Crystals that contain selenium, calculated density and mean nearest-neighbour distance

Calculated density and mean nearest-neighbour distance for 11 crystals that contain selenium. Method rev-vdW-DF2, program VASP 6.6.1. The mean atomic mass needs no calculation and is given from the formula.

| crystal | density (g/cm³) | mean atomic mass (u) | mean nearest-neighbour distance (Å) |
|---|---|---|---|
| FeSe (zinc blende) | 6.2 | 67.41 | 2.27 |
| CrMoSe2S2 (P3m1) | 5.5 | 61.67 | 2.40 |
| HfReSe2S2 (P-6m2) | 7.7 | 97.79 | 2.54 |
| PtMoSe4 (P2/m) | 7.9 | 101.15 | 2.54 |
| SiSe2 (P6_3/mmc) | 5.0 | 62.01 | 2.58 |
| Ti2TeSe3 (P3m1) | 5.5 | 76.71 | 2.61 |
| ScGeSbSe4 (R3m) | 5.3 | 79.32 | 2.70 |
| Ti2Te5Se (Pm) | 6.6 | 101.59 | 2.76 |
| SnPbSe2 (Amm2) | 7.2 | 120.96 | 2.80 |
| BiSb3Se6 (Cm) | 6.3 | 104.81 | 2.85 |
| BiAs3Te4Se2 (R3m) | 6.6 | 110.21 | 2.87 |

Crystals with a higher mean atomic mass mostly have a larger mean nearest-neighbour distance as well. Counterexample: mean atomic mass of PtMoSe4 is higher than that of Ti2TeSe3 (101.15 u, 76.71 u), yet the mean nearest-neighbour distance of PtMoSe4 is smaller (2.54 Å, 2.61 Å). The largest mean nearest-neighbour distance belongs to BiAs3Te4Se2 (2.87 Å) and the smallest to FeSe (2.27 Å).